# Computed transverse speed of sound, band gap, Poisson's ratio and volume per atom for crystals that contain arsenic

This table covers 18 crystals that contain arsenic. The transverse speed of sound, band gap, Poisson's ratio and volume per atom shown for each were computed with PBEsol, and the runs were done in the unnamed plane-wave code.

```
crystal       structure  transverse speed of sound (km/s)  band gap (eV)  Poisson's ratio  volume per atom (Å³)
Cd2SiGeAs3P          P1                             2.512            0.4           0.2920                  23.6
In2AsP               Pm                             2.348            0.0           0.2951                  26.8
Al4As3P           P-43m                             3.477            1.2           0.2705                  22.2
Mg2Ge2AsP3           C2                             2.939            1.2           0.3079                  22.6
GaB3As4            P3m1                             3.808            0.0           0.2177                  15.5
Ga4SbAs2P           R3m                             2.727            0.0           0.2560                  23.4
Hf2AsP         P6_3/mmc                             2.854            0.0           0.2556                  18.3
Al6As5P              Cm                             3.405            1.3           0.2696                  22.4
Al2B4Sb2AsP3         Cm                             4.199            0.3           0.2160                  16.9
GaIn3As4           P3m1                             2.234            0.0           0.2935                  26.8
ScZnAsSe            R3m                             1.643            1.3           0.4030                  25.0
Zn2AsH           P4/mmm                             2.088            0.0           0.3565                  13.9
In4AsP3            Amm2                             2.483            0.3           0.2924                  26.1
GaIn2As2N         I-4m2                             2.392            0.0           0.3100                  21.6
Mg2SiGeAs4          I-4                             2.577            1.1           0.3098                  23.9
SrTaNiAs2         I-4m2                             1.873            0.0           0.3437                  20.0
Ga2InAs3          I-4m2                             2.550            0.0           0.2646                  24.4
Ca3Ag3AsP2           P3                             2.893            0.0           0.2479                  19.6
```

The Poisson's ratio spans from 0.2160 for Al2B4Sb2AsP3 to 0.4030 for ScZnAsSe. Crystals with a higher Poisson's ratio mostly have a lower transverse speed of sound, though the trend is not strict. Compare Mg2Ge2AsP3 and Ga2InAs3. The Poisson's ratio is higher for Mg2Ge2AsP3 (0.3079 against 0.2646), but the transverse speed of sound of Mg2Ge2AsP3 is higher (2.939 km/s against 2.550 km/s), contrary to the trend. The mean Poisson's ratio is 0.2520 for the 3 crystals that contain aluminium and 0.2964 for all others.